# A look at mean nearest-neighbour distance and density of states near the Fermi level across crystals of four elements

We calculated mean nearest-neighbour distance and density of states near the Fermi level for 16 crystals of four elements with rev-vdW-DF2, using VASP, and put the results in the table below.

| crystal | structure | mean nearest-neighbour distance (Å) | DOS within 0.2 eV of the Fermi level (states/eV per atom) |
|---|---|---|---|
| AlB2PN2 | P3m1 | 1.73 | 0.130 |
| YAlB2N4 | P-6m2 | 1.84 | 0.253 |
| CoNiN2Cl2 | Amm2 | 1.94 | 0.528 |
| ZnCu2SnO5 | P3m1 | 1.97 | 0.552 |
| ZnCu2WO4 | P4/mmm | 2.07 | 0.513 |
| LaCoSO2 | Pmm2 | 2.08 | 0.609 |
| PtReTe2Se2 | Pm | 2.57 | 0.538 |
| HfTaTe2S2 | P2/m | 2.60 | 0.476 |
| ReSnTe2Se2 | Pm | 2.62 | 0.460 |
| TiNbTeSe3 | P3m1 | 2.63 | 0.873 |
| GaInAsCl | P3m1 | 2.65 | 0.261 |
| ZrHfNbSe6 | P3m1 | 2.66 | 0.337 |
| NiCuAuSn | Pmn2_1 | 2.68 | 0.443 |
| Cd2Si2Sb3I3 | Cm | 2.82 | 0.344 |
| WPbTe2S2 | P3m1 | 2.86 | 0.582 |
| AlAgSb2Te5 | P3m1 | 2.94 | 0.199 |

As far as this table goes, density of states near the Fermi level and mean nearest-neighbour distance look unrelated. Of the crystals listed, 3 contain aluminium. Their density of states near the Fermi level averages 0.194 states/eV per atom, against 0.501 states/eV per atom for the remaining ones. With density of states near the Fermi level at 0.528 states/eV per atom and 0.538 states/eV per atom, CoNiN2Cl2 and PtReTe2Se2 are practically twins there, but not in mean nearest-neighbour distance, where they have 1.94 Å and 2.57 Å. The highest density of states near the Fermi level in the table belongs to TiNbTeSe3, at 0.873 states/eV per atom, and the lowest to AlB2PN2, at 0.130 states/eV per atom. One caveat: whether all of these crystals can be made is not something this kind of calculation shows, and some exist only on paper.